# Distance to the site's neighbours, change in volume per atom and substitution energy in point defects in crystals that contain indium

Calculated with PET-OMat-S in UPET 0.3.1: distance to the site's neighbours, change in volume per atom and substitution energy of 12 point defects in crystals that contain indium.

```
crystal      crystal structure                      defect  mean distance to neighbours (Å)  change in volume (%)  substitution energy (eV)
In4AsP3                     Pm   N-doped, cell of 32 atoms                           2.2644                 −2.95                     1.224
ZnIn2S4                 spinel  Cu-doped, cell of 28 atoms                           2.3679                 −0.45                     1.380
AlIn3P4                    R3m  Zn-doped, cell of 32 atoms                           2.4550                  0.00                     0.963
In4SbAsP2                   Cm  Ge-doped, cell of 32 atoms                           2.6483                 −1.28                     0.627
GaInP2                      Pm  Sn-doped, cell of 24 atoms                           2.6619                  3.06                     1.860
Zr2InPd2Sb               I-42d  Co-doped, cell of 24 atoms                           2.6742                 −1.45                     0.558
InAs               zinc blende  Hg-doped, cell of 32 atoms                           2.6754                 −0.16                     1.048
GaIn3As4                   R3m  Hg-doped, cell of 32 atoms                           2.6761                  0.96                     1.026
In7Pt3                   Im-3m  Cd-doped, cell of 40 atoms                           2.8632                 −0.11                     0.170
InCu4Au3Sn4               P4mm  Cd-doped, cell of 24 atoms                           2.9265                  1.11                     0.416
In2SbAs                   P3m1  Te-doped, cell of 36 atoms                           2.9539                  0.60                    −0.484
InTe                 rock salt   S-doped, cell of 32 atoms                           2.9781                 −1.60                     0.030
```

The table shows a tendency: a larger distance to the site's neighbours goes mostly with a lower substitution energy. Hg-doped InAs and Ge-doped In4SbAsP2 go against this. Hg-doped InAs has the larger distance to the site's neighbours (2.6754 Å against 2.6483 Å), yet its substitution energy is higher: 1.048 eV against 0.627 eV. Of all entries, S-doped InTe shows the largest distance to the site's neighbours (2.9781 Å) and N-doped In4AsP3 the smallest (2.2644 Å). Similar distance to the site's neighbours does not mean similar substitution energy. For Ge-doped In4SbAsP2 and Sn-doped GaInP2, the distance to the site's neighbours is 2.6483 Å and 2.6619 Å, the substitution energy 0.627 eV and 1.860 eV.

The defects are neutral. Their energies refer to atoms exchanged with the pure elements.